VASP calculations with r2SCAN+D4 gave the mean nearest-neighbour distance, Poisson's ratio, elastic constant C12 and longitudinal speed of sound of the 7 crystals with the zinc-blende structure in the table.

| crystal | mean nearest-neighbour distance (Å) | Poisson's ratio | C12 (GPa) | longitudinal speed of sound (km/s) |
|---|---|---|---|---|
| GaSb | 2.645 | 0.254 | 39 | 4.2 |
| MgS | 2.440 | 0.348 | 55 | 6.6 |
| InN | 2.161 | 0.328 | 123 | 5.6 |
| BeS | 2.103 | 0.217 | 67 | 9.0 |
| GaN | 1.945 | 0.264 | 159 | 7.5 |
| AlN | 1.886 | 0.242 | 166 | 11.0 |
| BeO | 1.642 | 0.201 | 155 | 12.1 |

GaSb has the largest mean nearest-neighbour distance in the table (2.645 Å), and BeO has the smallest mean nearest-neighbour distance (1.642 Å). In this table, a higher longitudinal speed of sound usually comes with a smaller mean nearest-neighbour distance. The tendency fails for MgS compared with InN. Its longitudinal speed of sound is higher (6.6 km/s against 5.6 km/s), but its mean nearest-neighbour distance is larger (2.440 Å against 2.161 Å).